**Calculated mean nearest-neighbour distance, density and band gap of crystals that contain zinc**

Using SIESTA, the mean nearest-neighbour distance, density and band gap of 16 crystals that contain zinc were calculated with AM05. The results are tabulated below. No calculation is involved in the mean atomic mass, which is fixed by the formula.

\begin{tabular}{lrrrr}
\hline
crystal & mean nearest-neighbour distance (Å) & density (g/cm³) & mean atomic mass (u) & band gap (eV) \\
\hline
ZnPbF4 (Cmc2\_1) & 2.0993 & 6.8 & 58 & 4.638 \\
ZnCdF4 (Cmmm) & 2.0546 & 5.3 & 42 & 3.227 \\
Li3Zn2SbO6 (C2/m) & 2.0782 & 5.2 & 31 & 2.393 \\
CdZnS2 (P3m1) & 2.3930 & 4.5 & 60 & 1.574 \\
MnZnS2 (Cm) & 2.3239 & 3.8 & 46 & 1.236 \\
Zn2TeS (R3m) & 2.3973 & 5.1 & 73 & 0.474 \\
Zn3CdO4 (P3m1) & 1.9840 & 6.1 & 47 & 0.271 \\
KZnAs (P6\_3mc) & 2.7345 & 3.4 & 60 & 0.170 \\
Zn13Fe (C2/m) & 2.4773 & 8.1 & 65 & 0.000 \\
TiTa3Zn2Si2 (Fmm2) & 2.7364 & 10.8 & 97 & 0.000 \\
SrZn2Sb2 (P-3m1) & 2.8314 & 5.7 & 92 & 0.000 \\
ZnAu (R-3m) & 2.7206 & 14.3 & 131 & 0.000 \\
ZnHg3TeSe2S (Pm) & 2.5683 & 7.2 & 123 & 0.000 \\
Ca2ZnTe3 (P6\_322) & 3.0710 & 5.0 & 88 & 0.000 \\
ZnCdAu2 (P2/m) & 2.8247 & 14.2 & 143 & 0.000 \\
ZnRh (CsCl type) & 2.5729 & 10.7 & 84 & 0.000 \\
\hline
\end{tabular}

The mean nearest-neighbour distance ranges from 1.9840 Å for Zn3CdO4 to 3.0710 Å for Ca2ZnTe3. In general, the mean nearest-neighbour distance is larger where the mean atomic mass is higher. Not all crystals follow this pattern. For ZnAu, the mean atomic mass is 131 u and thus higher than the 88 u of Ca2ZnTe3, while the mean nearest-neighbour distance of ZnAu (2.7206 Å) is smaller than that of Ca2ZnTe3 (3.0710 Å). Another exception is found for ZnHg3TeSe2S and KZnAs. Although ZnHg3TeSe2S has the higher mean atomic mass (123 u against 60 u), its mean nearest-neighbour distance of 2.5683 Å is smaller than that of KZnAs (2.7345 Å).

Whether all of these crystals can be made is not shown by calculations of this kind, and some exist only on paper.